The following table contains isotopically pure lattice thermal conductivity at 300 K, maximum zone-centre phonon frequency without LO shift and mean nearest-neighbour distance for 15 crystals of space group Amm2. The values were calculated with the unnamed plane-wave code at the r2SCAN level.

| crystal | lattice thermal conductivity at 300 K, single isotopes (W/(m K)) | max. phonon at Γ, no LO shift (cm⁻¹) | mean nearest-neighbour distance (Å) |
|---|---|---|---|
| AlGa3P4 | 54 | 442 | 2.36 |
| Al3InP4 | 38 | 435 | 2.39 |
| Al2In2BiP3 | 12 | 414 | 2.48 |
| Al2In2SbP3 | 20 | 413 | 2.47 |
| Al2In2AsP3 | 28 | 410 | 2.44 |
| Al2In2As3P | 23 | 387 | 2.48 |
| Ga3AlAs4 | 36 | 368 | 2.45 |
| Al2Ga2SbAs3 | 30 | 360 | 2.48 |
| Al4Sb3As | 43 | 356 | 2.58 |
| Al3InSb4 | 23 | 326 | 2.69 |
| AlGa3Sb4 | 36 | 324 | 2.66 |
| AlGa2InSb4 | 17 | 313 | 2.68 |
| MgZnCd2Se4 | 6 | 293 | 2.54 |
| Ga4SbAs3 | 26 | 259 | 2.48 |
| MgZnCd2Te4 | 5 | 257 | 2.74 |

- Among the crystals listed, AlGa3P4 has the highest maximum zone-centre phonon frequency without LO shift, at 442 cm⁻¹, and MgZnCd2Te4 the lowest, at 257 cm⁻¹.
- Crystals with a larger mean nearest-neighbour distance tend to have a lower maximum zone-centre phonon frequency without LO shift.
- Against this trend, the maximum zone-centre phonon frequency without LO shift of Al3InSb4 (326 cm⁻¹) is higher than that of Ga4SbAs3 (259 cm⁻¹), even though the mean nearest-neighbour distance of Al3InSb4 (2.69 Å) is larger than that of Ga4SbAs3 (2.48 Å).
- The mean maximum zone-centre phonon frequency without LO shift amounts to 379 cm⁻¹ among the 12 crystals that contain aluminium and to 270 cm⁻¹ among the rest.